## Values of band gap and mean nearest-neighbour distance for crystals that contain oxygen

This table contains calculated band gap and mean nearest-neighbour distance for 11 crystals that contain oxygen. Method: PBE+D3. Code: CP2K 2026.2.

\begin{tabular}{lrrr}
\hline
crystal & structure & band gap (eV) & mean nearest-neighbour distance (Å) \\
\hline
Li2H2SO5 & P2\_1 & 5.69 & 1.43 \\
SO2 & Pmc2\_1 & 4.05 & 1.53 \\
MgO & wurtzite & 3.12 & 2.00 \\
SnSiO4 & C2 & 2.52 & 1.77 \\
AlGaIn2O6 & P-6m2 & 1.58 & 1.98 \\
Sr2In2O5 & Ima2 & 0.95 & 2.19 \\
GaAgO2 & P6\_3/mmc & 0.58 & 2.04 \\
BiSbO4 & Cmmm & 0.54 & 2.09 \\
LiAs2HO6 & R32 & 0.45 & 1.70 \\
NaAgO & P4/mmm & 0.00 & 2.39 \\
ZnCuSn2O4 & I4mm & 0.00 & 2.06 \\
\hline
\end{tabular}

Extremes of mean nearest-neighbour distance: maximum 2.39 Å (NaAgO), minimum 1.43 Å (Li2H2SO5). A larger band gap mostly goes with a smaller mean nearest-neighbour distance in these crystals. Counter to this, MgO combines a larger band gap than LiAs2HO6 (3.12 eV against 0.45 eV) with a larger mean nearest-neighbour distance (2.00 Å against 1.70 Å). A further exception is Sr2In2O5. Its band gap of 0.95 eV is larger than the 0.00 eV of ZnCuSn2O4, yet its mean nearest-neighbour distance of 2.19 Å is larger than the 2.06 Å of ZnCuSn2O4.